# Computed density of states near the Fermi level, net spin moment per atom and degree of spin polarisation near the Fermi level for a set of crystals of three elements

Using VASP 6.6.1 at the MS2 level, we have calculated the density of states near the Fermi level, net spin moment per atom and degree of spin polarisation near the Fermi level of 6 crystals of three elements. The results are collected in the table below. The geometries used here were obtained from earlier relaxations with PBEsol.

| crystal | structure | DOS within 0.2 eV of the Fermi level (states/eV per atom) | net moment per atom (μB) | degree of spin polarisation (%) |
|---|---|---|---|---|
| Fe5Co4Pd | P4/mmm | 0.51 | 2.2 | 48.30 |
| FeCoNi2 | Pmm2 | 0.40 | 1.5 | 26.51 |
| Co6PdPt | P4/mmm | 0.80 | 1.4 | 61.65 |
| MnCuPd2 | Heusler | 0.23 | 1.1 | 1.54 |
| Co3Au3Ru2 | P4mm | 0.92 | 1.1 | 32.89 |
| Co2SiGe | Pmn2_1 | 0.25 | 0.2 | 8.19 |

- The highest density of states near the Fermi level in the table belongs to Co3Au3Ru2 (0.92 states/eV per atom), and the lowest to MnCuPd2 (0.23 states/eV per atom).
- On the whole, the data show a positive tendency, with a higher density of states near the Fermi level mostly found alongside a higher degree of spin polarisation near the Fermi level.
- One exception is Fe5Co4Pd relative to Co3Au3Ru2. The degree of spin polarisation near the Fermi level is 48.30 % for Fe5Co4Pd and 32.89 % for Co3Au3Ru2, but the density of states near the Fermi level of Fe5Co4Pd, 0.51 states/eV per atom, is lower than the 0.92 states/eV per atom of Co3Au3Ru2.